This table holds calculated refractive index at 589 nm with excitons, exciton binding energy and energy of the first bright exciton for 8 crystals of two elements, obtained with G0W0+BSE in VASP 6.6.1. Before these calculations, the crystal structures were relaxed with HSE06+D3. The mean atomic mass was derived from the formula rather than computed.

```
crystal  structure  refractive index at 589 nm, with excitons  binding energy of the lowest direct exciton (eV)  first bright exciton (eV)  mean atomic mass (u)
CF4           C2/c                                      1.296                                              3.63                      12.02                  17.6
SF6          Im-3m                                      1.319                                              4.79                      10.32                  20.9
CS2         rutile                                      1.759                                              2.87                       5.26                  25.4
AsCl3          R-3                                      1.754                                              1.80                       4.75                  45.3
HgCl        I4/mmm                                      2.227                                              0.73                       4.55                 118.0
GeBr3          R-3                                      1.801                                              1.54                       4.11                  78.1
SO2           Aea2                                      1.516                                              4.11                       3.53                  21.4
GeI3           R-3                                      2.099                                              1.13                       3.01                 113.3
```

As a tendency, crystals with a higher energy of the first bright exciton showed a lower mean atomic mass. This did not hold for AsCl3 and SO2. AsCl3 had a higher energy of the first bright exciton (4.75 eV, against 3.53 eV for SO2), and yet its mean atomic mass was higher: 45.3 u against 21.4 u. At the top of the range in energy of the first bright exciton stood CF4 with 12.02 eV, and at the bottom GeI3 with 3.01 eV.